Listed below are 16 crystals that contain indium with their volumes per atom. The values were calculated in VASP 6.6.1 at the PBEsol level. No calculation was needed for the mean atomic mass, which followed from the formula.

| crystal | volume per atom (Å³) | mean atomic mass (u) |
|---|---|---|
| In2BiSb (Pmm2) | 28.42 | 140.1 |
| InSn2SbSe5 (Cm) | 26.90 | 96.5 |
| GaInTeSe (Ima2) | 26.61 | 97.8 |
| In3TlP4 (P3m1) | 25.78 | 84.1 |
| AlInAg2Se4 (I-42m) | 25.62 | 84.2 |
| In4Au (C2/m) | 24.08 | 131.2 |
| Ga3InAs2P2 (Pmm2) | 22.62 | 67.0 |
| InAsS2 (P-6m2) | 21.91 | 63.5 |
| In5P3N2 (Imm2) | 20.85 | 69.5 |
| CrInF4 (P-43m) | 20.30 | 40.5 |
| Li4GaIn2Sb (R-3m) | 18.35 | 56.1 |
| AlIn2SbN2 (P3m1) | 17.90 | 67.7 |
| In2CdO4 (Imma) | 13.83 | 58.0 |
| ScIn3Cu4O8 (P2/m) | 13.44 | 48.2 |
| Al2InAsN4 (P-42m) | 12.71 | 37.5 |
| Ga5InN6 (P2/m) | 9.97 | 45.6 |

The volume per atom tended to follow the mean atomic mass. Crystals whose mean atomic mass was higher generally showed a larger volume per atom. In2CdO4 and CrInF4 went against this. With a mean atomic mass of 58.0 u, In2CdO4 exceeded CrInF4, at 40.5 u, yet the volume per atom of In2CdO4 was 13.83 Å³ and thus smaller than the 20.30 Å³ of CrInF4. The volume per atom ranged from 9.97 Å³ for Ga5InN6 to 28.42 Å³ for In2BiSb. Averaged over the 3 crystals that contain selenium, the volume per atom was 26.38 Å³. For the rest it was 19.24 Å³.